For 8 germanium-doped crystals, the distance to the site's neighbours, gap between filled and empty levels and change in volume per atom were calculated with the unnamed plane-wave code at the r2SCAN+D3(BJ)-ATM level and are given in the table.

| crystal | crystal structure | defect | mean distance to neighbours (Å) | gap between filled and empty levels (eV) | change in volume (%) |
|---|---|---|---|---|---|
| Ba3SnO | Pm-3m | Ge-doped, cell of 35 atoms | 3.81 | 0.000 | -0.7 |
| Sr3SiO | Imma | Ge-doped, cell of 40 atoms | 3.56 | 0.405 | 0.1 |
| WSi2 | P6_222 | Ge-doped, cell of 27 atoms | 2.64 | 0.102 | 0.7 |
| HgTe | zinc blende | Ge-doped, cell of 54 atoms | 2.54 | 0.000 | -1.0 |
| Ga4AsP3 | Amm2 | Ge-doped, cell of 32 atoms | 2.41 | 0.000 | 0.4 |
| SiO2 | I-42d | Ge-doped, cell of 24 atoms | 2.41 | 1.498 | 4.0 |
| ZnSnO3 | R-3 | Ge-doped, cell of 40 atoms | 2.26 | 1.140 | 2.0 |
| LaGaO3 | R-3c | Ge-doped, cell of 30 atoms | 2.00 | 0.000 | 1.6 |

There is a tendency for the gap between filled and empty levels to be larger in crystals whose change in volume per atom is larger. The trend is broken by Ge-doped LaGaO3 and Ge-doped Sr3SiO. With 1.6 %, Ge-doped LaGaO3 has a larger change in volume per atom than Ge-doped Sr3SiO with 0.1 %, but the gap between filled and empty levels of Ge-doped LaGaO3 (0.000 eV) is smaller than that of Ge-doped Sr3SiO (0.405 eV). Averaged over the 5 crystals that contain oxygen, the gap between filled and empty levels is 0.609 eV, compared with 0.034 eV for the remaining crystals.